# Results for films with (111) faces: electron affinity and minimum direct gap

For 12 films with (111) faces, electron affinity and minimum direct gap were calculated with HSE06@PBE using GPAW. The results are given below. Atomic positions and cell parameters were taken from a preceding PBEsol relaxation.

```
crystal,crystal structure,film,electron affinity (eV),minimum direct gap (eV)
CaClF(111),–,"8 Å, F at the surface",1.30,6.7
PbF2(111),fluorite,6.8 Å,1.81,6.0
Mg2OsH6(111),Fm-3m,11.5 Å,1.40,4.6
Li2S(111),antifluorite,13.1 Å,0.90,4.4
C(111),diamond,"6.2 Å, H-capped",0.77,3.7
Na2S(111),–,"11 Å, Na at the surface",1.42,3.4
Cs2ZrI6(111),Fm-3m,13.3 Å,3.08,3.1
Si4H(111),–,"13 Å, H-capped, H at the surface",3.50,2.5
Si(111),diamond,"12.6 Å, H-capped",3.50,2.5
Cs2TeI6(111),Fm-3m,13.4 Å,4.08,2.1
Mg2Si(111),antifluorite,18.3 Å,2.67,1.7
Li8Ag2O5(111),–,"13 Å, Ag at the surface",4.59,1.3
```

In general, where the minimum direct gap is larger, the electron affinity is smaller. The tendency does not hold for PbF2(111) compared with C(111). Although the minimum direct gap of PbF2(111) is larger (6.0 eV against 3.7 eV), its electron affinity, 1.81 eV, is larger than the 0.77 eV of C(111).

The comparison of Si4H(111) with Mg2Si(111) gives a further deviation. Although the minimum direct gap of Si4H(111) is larger (2.5 eV against 1.7 eV), the electron affinity of Si4H(111) is larger (3.50 eV against 2.67 eV). Of all entries, CaClF(111) has the largest minimum direct gap, 6.7 eV, and Li8Ag2O5(111) the smallest, 1.3 eV.